# Calculated lattice parameter a, net spin moment per atom and formation energy of crystals of space group I-43d that contain antimony

For this exercise I calculated the lattice parameter a, net spin moment per atom and formation energy of 7 crystals of space group I-43d that contain antimony with PBE, running VASP, and collected the results in the table below. Unlike the other columns, the mean atomic mass needs no calculation beyond the formula.

```
crystal    mean atomic mass (u)   a (Å)  net moment per atom (μB)  formation energy (eV/atom)
Hf3Ni3Sb4                 119.9   9.082                     0.000                      −0.565
Zr3Ni3Sb4                  93.7   9.124                     0.000                      −0.661
Y3Ni3Sb4                   93.0   9.487                     0.000                      −0.811
Hf3Co3Sb4                 119.9   9.095                     0.017                      −0.448
Lu3Co3Sb4                 118.9   9.381                     0.046                      −0.577
La3Co3Sb4                 108.1   9.781                     0.373                      −0.647
Lu3V3Sb4                  116.5  10.011                     1.082                      −0.172
```

Crystals with a larger lattice parameter a mostly have a larger net spin moment per atom as well. Compare Y3Ni3Sb4 with Hf3Co3Sb4: with lattice parameter a values of 9.487 Å and 9.095 Å, the lattice parameter a of Y3Ni3Sb4 is larger. Its net spin moment per atom, however, is smaller, at 0.000 μB against 0.017 μB. The 3 crystals that contain nickel have a mean net spin moment per atom of 0.000 μB. For the others the mean is 0.380 μB.